The table below lists density and mean nearest-neighbour distance for 17 crystals of space group R3m, calculated with SevenNet-l3i5 in SevenNet. The mean atomic mass is not a calculated result. It follows directly from the formula.

| crystal | density (g/cm³) | mean nearest-neighbour distance (Å) | mean atomic mass (u) |
|---|---|---|---|
| InTlSeS | 6.779 | 2.8662 | 108 |
| CdPbSeS | 7.056 | 2.8585 | 108 |
| Pb7SeS6 | 5.578 | 2.8153 | 123 |
| HgZnTe2 | 6.537 | 2.7350 | 130 |
| TiAgS2 | 5.182 | 2.5353 | 55 |
| Al3Ga2Sb2As3 | 4.377 | 2.5242 | 69 |
| Al3InAs4 | 4.094 | 2.5075 | 62 |
| InBSb2 | 5.751 | 2.4933 | 92 |
| Zn7Se5S2 | 4.799 | 2.4328 | 65 |
| CrAgS2 | 5.033 | 2.4164 | 56 |
| LiGaSe2 | 4.007 | 2.4081 | 59 |
| VCu3SeS3 | 4.239 | 2.2600 | 52 |
| Ga2PN | 4.705 | 2.0802 | 46 |
| CaZn3O4 | 4.565 | 2.0200 | 38 |
| BiFeO3 | 7.748 | 2.0072 | 63 |
| GaAlN2 | 4.638 | 1.9184 | 31 |
| TiSi3O8 | 1.893 | 1.6358 | 22 |

There is a tendency for mean atomic mass and mean nearest-neighbour distance to go up together, with some exceptions. For Zn7Se5S2 and TiAgS2 the order is different: Zn7Se5S2 has the higher mean atomic mass (65 u versus 55 u), while its mean nearest-neighbour distance (2.4328 Å) is smaller than that of TiAgS2 (2.5353 Å). A further exception is BiFeO3 compared with CrAgS2. Although BiFeO3 has a higher mean atomic mass (63 u versus 56 u), its mean nearest-neighbour distance of 2.0072 Å is smaller than the 2.4164 Å found for CrAgS2. The largest mean nearest-neighbour distance in the table belongs to InTlSeS (2.8662 Å), the smallest to TiSi3O8 (1.6358 Å).